### Crystals that contain tin, band gaps

This table holds calculated band gaps for 9 crystals that contain tin. The method was SCAN, and the program was GPAW 26.7.0. Before these calculations, all structures had been relaxed with r2SCAN. The mean atomic mass column follows directly from each formula.

| crystal | structure | mean atomic mass (u) | band gap (eV) |
|---|---|---|---|
| Ge4SnPb | P2_1 | 102.74 | 0.000 |
| YNbV5Sn6 | Cmm2 | 88.37 | 0.000 |
| Si3Sn | Pmma | 50.74 | 0.000 |
| Ge3Sn | P-4m2 | 84.15 | 0.000 |
| Ca12Si3SnO4 | Im-3m | 37.39 | 0.172 |
| Si5Sn | P3m1 | 43.19 | 0.239 |
| Si7Sn | I-42m | 39.41 | 0.681 |
| NaSnN | P6_3mc | 51.90 | 1.410 |
| Mg2SiSnN4 | C2 | 31.43 | 2.693 |

Band gap and mean atomic mass tend to move in opposite directions in this table. An exception is NaSnN. Its band gap, 1.410 eV, is larger than that of Ca12Si3SnO4, 0.172 eV, but its mean atomic mass, 51.90 u, is higher than the 37.39 u of Ca12Si3SnO4.

Calculations of this kind do not establish that all of these crystals can be made. Some exist only on paper.